## Crystals of space group R3m compared by band gaps

We calculate the band gaps of 6 crystals of space group R3m. We use LDA and run the calculations in FLEUR. The table below shows the results. We take the structures as relaxed with rev-vdW-DF2. Mean atomic mass is a property of the formula. It is not an output of the calculations.

```
crystal     mean atomic mass (u)  band gap (eV)
Ge2As2Te4S                  93.1          0.299
PbIBr                      138.0          2.201
GeBiSbTe4                  130.5          0.334
MnNiS2                      44.4          0.000
CdHgS2                      94.3          0.000
Bi2Te2Se                   150.4          0.326
```

As a rule, a larger band gap comes with a higher mean atomic mass. The rule is a tendency, not a law. An exception is Ge2As2Te4S against CdHgS2: Ge2As2Te4S has the larger band gap of the two (0.299 eV against 0.000 eV), yet its mean atomic mass of 93.1 u is lower than that of CdHgS2 (94.3 u). The mean band gap is 0.100 eV for the 3 crystals that contain sulfur and 0.954 eV for all others.

Band gaps calculated with LDA are usually smaller than measured ones.